**Mean nearest-neighbour distance and work function of films with (0001) faces**

The table below lists 8 films with (0001) faces. For each crystal it gives the mean nearest-neighbour distance and work function. All values were calculated with PBEsol in VASP.

```
crystal        crystal structure                     film  mean nearest-neighbour distance (Å)  work function (eV)
Ru3Mo(0001)             P6_3/mmc                    8.6 Å                                2.545               4.802
Ru3Re(0001)             P6_3/mmc                    8.6 Å                                2.549               5.090
LiAu2Hg(0001)                  –   7 Å, Au at the surface                                2.771               4.382
Ti(0001)                     hcp                    6.9 Å                                2.757               4.546
Mg(0001)                    R-3m                   13.0 Å                                3.166               3.770
Sn2Pb3(0001)                   –  15 Å, Sn at the surface                                3.341               4.042
Au(0001)                P6_3/mmc                    4.8 Å                                2.866               5.532
Mg3Ag(0001)             P6_3/mmc                    7.3 Å                                2.969               4.009
```

- The mean nearest-neighbour distance and the work function tend to move in opposite directions. Where the mean nearest-neighbour distance is larger, the work function is usually smaller. A few crystals may not follow this.
- Take Au(0001) and Ru3Mo(0001) as a counterexample. Their mean nearest-neighbour distance values are 2.866 Å and 2.545 Å. Their work function values are 5.532 eV and 4.802 eV. So Au(0001) has the larger mean nearest-neighbour distance, but its work function is larger.
- Let us start with the work function. Au(0001) has the largest work function in the table, at 5.532 eV. Mg(0001) has the smallest, at 3.770 eV.